Calculated volume per atom, band gap and maximum atomic spin moment for crystals of space group R-3 that contain oxygen

The following table gives the volume per atom, band gap and maximum atomic spin moment for 13 crystals of space group R-3 that contain oxygen. These values come from PBEsol calculations carried out in VASP. The mean atomic mass is not a calculated result but follows directly from the chemical formula.

```json
[
  {"crystal": "Co3TeO6", "mean atomic mass (u)": 40.0, "volume per atom (Å³)": 10.787, "band gap (eV)": 0.000, "max. spin moment of an atom (μB)": 2.5},
  {"crystal": "Y2AlNiO6", "mean atomic mass (u)": 35.9, "volume per atom (Å³)": 10.192, "band gap (eV)": 0.000, "max. spin moment of an atom (μB)": 0.7},
  {"crystal": "TiNiO3", "mean atomic mass (u)": 30.9, "volume per atom (Å³)": 9.807, "band gap (eV)": 0.772, "max. spin moment of an atom (μB)": 1.5},
  {"crystal": "La2ScTiO6", "mean atomic mass (u)": 46.7, "volume per atom (Å³)": 12.562, "band gap (eV)": 0.000, "max. spin moment of an atom (μB)": 0.6},
  {"crystal": "Fe3TeO6", "mean atomic mass (u)": 39.1, "volume per atom (Å³)": 11.179, "band gap (eV)": 0.000, "max. spin moment of an atom (μB)": 3.6},
  {"crystal": "MnCoC2O6", "mean atomic mass (u)": 23.4, "volume per atom (Å³)": 9.474, "band gap (eV)": 0.000, "max. spin moment of an atom (μB)": 4.4},
  {"crystal": "CaLu2CrO6", "mean atomic mass (u)": 53.8, "volume per atom (Å³)": 12.369, "band gap (eV)": 0.000, "max. spin moment of an atom (μB)": 1.9},
  {"crystal": "La2MnCoO6", "mean atomic mass (u)": 48.8, "volume per atom (Å³)": 11.290, "band gap (eV)": 0.000, "max. spin moment of an atom (μB)": 2.8},
  {"crystal": "MnFeC2O6", "mean atomic mass (u)": 23.1, "volume per atom (Å³)": 9.681, "band gap (eV)": 0.000, "max. spin moment of an atom (μB)": 4.4},
  {"crystal": "MnNiC2O6", "mean atomic mass (u)": 23.4, "volume per atom (Å³)": 9.353, "band gap (eV)": 0.912, "max. spin moment of an atom (μB)": 4.4},
  {"crystal": "Sc2AlRuO6", "mean atomic mass (u)": 31.4, "volume per atom (Å³)": 10.473, "band gap (eV)": 0.000, "max. spin moment of an atom (μB)": 0.7},
  {"crystal": "Sc2MnFeO6", "mean atomic mass (u)": 29.7, "volume per atom (Å³)": 10.496, "band gap (eV)": 0.000, "max. spin moment of an atom (μB)": 3.5},
  {"crystal": "LaMnO3", "mean atomic mass (u)": 48.4, "volume per atom (Å³)": 11.590, "band gap (eV)": 0.000, "max. spin moment of an atom (μB)": 3.9}
]
```

A higher mean atomic mass is, in most cases, accompanied by a larger volume per atom. Y2AlNiO6 departs from this trend. Its mean atomic mass is higher than that of Sc2MnFeO6 (35.9 u against 29.7 u), yet its volume per atom is smaller (10.192 Å³ against 10.496 Å³). The volume per atom spans from 9.353 Å³ for MnNiC2O6 to 12.562 Å³ for La2ScTiO6. Separating the 3 crystals that contain carbon from the rest gives a mean volume per atom of 9.503 Å³ for this group and 11.075 Å³ for the remainder.